Point defects in crystals that contain scandium: maximum shift of a host atom and gap between filled and empty levels

The 9 point defects in crystals that contain scandium in this table are compared by maximum shift of a host atom and gap between filled and empty levels. The calculations used PBEsol and were run in the unnamed plane-wave code.

| crystal | crystal structure | defect | max. shift of a host atom (Å) | gap between filled and empty levels (eV) |
|---|---|---|---|---|
| YScSi2O7 | C2/m | O vacancy (site 5 of 5), cell of 43 atoms | 0.232 | 3.0 |
| ScZnAlO4 | R3m | O vacancy (next to 1 Al and 3 Zn), −3% biaxial strain in the (0001) plane, cell of 27 atoms | 0.278 | 2.7 |
| ScAlO3 | R3c | O vacancy, cell of 39 atoms | 0.047 | 1.9 |
| ScNbGe2O8 | I-4 | O vacancy (site 1 of 2), cell of 23 atoms | 0.289 | 1.5 |
| ScAl2GaN4 | Pm | Al vacancy (site 2 of 2), cell of 31 atoms | 0.350 | 0.4 |
| Sc3Al3GaIn4BN12 | P3 | In vacancy (site 3 of 4), cell of 23 atoms | 0.116 | 0.2 |
| Sc3AlGaN5 | Cm | Sc vacancy (site 2 of 3), cell of 29 atoms | 0.165 | 0.0 |
| Sc3AlN4 | C2/m | N vacancy (next to 1 Al and 5 Sc), cell of 31 atoms | 0.106 | 0.0 |
| Y2ScInN4 | C2/m | Cu interstitial, cell of 33 atoms | 0.533 | 0.0 |

Among the 4 crystals that contain oxygen, the gap between filled and empty levels averages 2.3 eV, and among the others it averages 0.1 eV. Knowing the maximum shift of a host atom of a crystal in this table does not allow a useful estimate of its gap between filled and empty levels.